Table of longitudinal speed of sound and shear modulus for crystals of space group Pmmn

Calculated values of longitudinal speed of sound and shear modulus are given below for 8 crystals of space group Pmmn. All calculations were performed with PBEsol in the unnamed plane-wave code.

```
crystal  longitudinal speed of sound (km/s)  shear modulus (GPa)
ZrNbC2                                 8.59                196.9
YScN2                                  8.41                138.7
Nb2O5                                  7.21                 54.3
Ta2O5                                  6.22                 58.9
ZrHfO4                                 5.88                 70.5
V2O5                                   5.37                 30.6
CuAg                                   4.27                 34.7
NaAgCl2                                3.61                 11.4
```

Where the longitudinal speed of sound is higher, the shear modulus is usually higher too. An exception is seen for Nb2O5 and ZrHfO4: Nb2O5 has the higher longitudinal speed of sound of the two (7.21 km/s against 5.88 km/s), yet its shear modulus is lower (54.3 GPa against 70.5 GPa). No monotonic trend in longitudinal speed of sound is found down the group in the series V2O5 5.37 km/s, Nb2O5 7.21 km/s, Ta2O5 6.22 km/s, in which only one element is varied. ZrNbC2 shows the highest longitudinal speed of sound of the table and NaAgCl2 the lowest.